### Computed outward shift of the neighbours and maximum shift of a host atom across point defects in crystals that contain selenium

For 10 point defects in crystals that contain selenium, the table gives outward shift of the neighbours and maximum shift of a host atom. The values come from PET-OMat-S+D3(BJ) calculations that I run in UPET 0.3.1.

```
crystal      crystal structure                                              defect  mean outward shift of neighbours (Å)  max. shift of a host atom (Å)
Zn3Se2S                   P3m1          Se vacancy (site 2 of 2), cell of 23 atoms                                 −0.25                            0.8
W4TeSe7                   P3m1          Se vacancy (site 7 of 7), cell of 35 atoms                                 −0.17                            0.2
ZnCdTeSe                   R3m                 Se-on-Te antisite, cell of 28 atoms                                 −0.13                            0.1
MgZn6Te2Se5                R3m          Se vacancy (site 1 of 5), cell of 41 atoms                                 −0.13                            0.9
W2SeS3                     R3m  W vacancy (next to 3 S and 3 Se), cell of 23 atoms                                 −0.04                            0.2
Sn4Se7S                     Pm    S-on-Se antisite (site 2 of 7), cell of 24 atoms                                 −0.02                            0.0
Cd2SeS                   P-4m2                 Se-on-Cd antisite, cell of 32 atoms                                  0.00                            0.2
WMo3Se2S6                P-6m2    S-on-Mo antisite (site 2 of 2), cell of 36 atoms                                  0.06                            0.1
ZrSnSeS3                  P3m1           S vacancy (site 2 of 3), cell of 23 atoms                                  0.07                            0.1
PtSnSeS3                  P3m1                        Sn vacancy, cell of 23 atoms                                  0.09                            1.8
```

The Se vacancy in Zn3Se2S has the smallest outward shift of the neighbours, −0.25 Å, and the Sn vacancy in PtSnSeS3 the largest, 0.09 Å. In this table, the outward shift of the neighbours does not follow the maximum shift of a host atom in any clear way. Of the crystals in the table, 3 contain zinc. Their mean outward shift of the neighbours is −0.17 Å, against 0.00 Å for the others.